## Change in volume per atom and distance to the site's neighbours of point defects in crystals that contain sulfur

Listed: 10 point defects in crystals that contain sulfur, with their change in volume per atom and distance to the site's neighbours from r2SCAN+D3(BJ) calculations in the unnamed plane-wave code.

```
crystal    crystal structure                      defect  change in volume (%)  mean distance to neighbours (Å)
WS2                 P6_3/mmc  La-doped, cell of 24 atoms                   6.6                             2.67
LaGaS2O                 Pbcm  Cl-doped, cell of 40 atoms                   2.3                             2.55
NbMoS4                    Cm  Te-doped, cell of 36 atoms                   2.1                             2.73
NbS2                P6_3/mmc  Se-doped, cell of 24 atoms                   0.9                             2.62
In2SeS                   R3m   P-doped, cell of 32 atoms                  -0.4                             2.50
ZrSeS                   C2/m   P-doped, cell of 36 atoms                  -1.0                             2.55
Hf3Te2S4                P3m1  Ta-doped, cell of 36 atoms                  -1.3                             2.51
Hf2TeSe2S               P3m1   P-doped, cell of 24 atoms                  -1.8                             2.53
GaS                 P6_3/mmc                     6.25% C                  -2.3                             1.99
TaMo3S8                P-6m2                     12.5% N                  -4.5                             2.03
```

Crystals with a larger distance to the site's neighbours mostly have a larger change in volume per atom as well. P-doped Hf2TeSe2S and P-doped In2SeS go against this. P-doped Hf2TeSe2S has the larger distance to the site's neighbours (2.53 Å against 2.50 Å), yet its change in volume per atom is smaller: -1.8 % against -0.4 %. Range of the change in volume per atom: from -4.5 % for TaMo3S8 with 12.5% N to 6.6 % for La-doped WS2.